The table lists the maximum zone-centre phonon frequency without LO shift and volume per atom of 8 crystals of space group Cmmm, calculated with MACE-MPA-0 in MACE 0.3.16. The mean atomic mass is not a calculated result. It follows from the chemical formula.

```
crystal,mean atomic mass (u),"max. phonon at Γ, no LO shift (cm⁻¹)",volume per atom (Å³)
Al2CoCuRu2,63.10,329.10,12.9
MgPdF4,34.45,482.82,13.0
HfWSi4,79.11,353.14,14.5
HfSi2SnO8,40.11,841.83,10.2
Si2SnCO8,26.24,931.84,9.4
NaLaZr2O6,44.03,737.29,13.9
Mn3Zn2Au,82.09,221.09,14.7
HfNb3S4O4,54.12,502.24,16.2
```

The extremes of maximum zone-centre phonon frequency without LO shift are 931.84 cm⁻¹ for Si2SnCO8 and 221.09 cm⁻¹ for Mn3Zn2Au. Most crystals with a higher mean atomic mass show a lower maximum zone-centre phonon frequency without LO shift.

One exception is NaLaZr2O6 against MgPdF4: NaLaZr2O6 has the higher mean atomic mass (44.03 u against 34.45 u), yet its maximum zone-centre phonon frequency without LO shift is higher (737.29 cm⁻¹ against 482.82 cm⁻¹). Averaged over the 4 crystals that contain oxygen, the maximum zone-centre phonon frequency without LO shift is 753.30 cm⁻¹. Over the remaining crystals it is 346.54 cm⁻¹.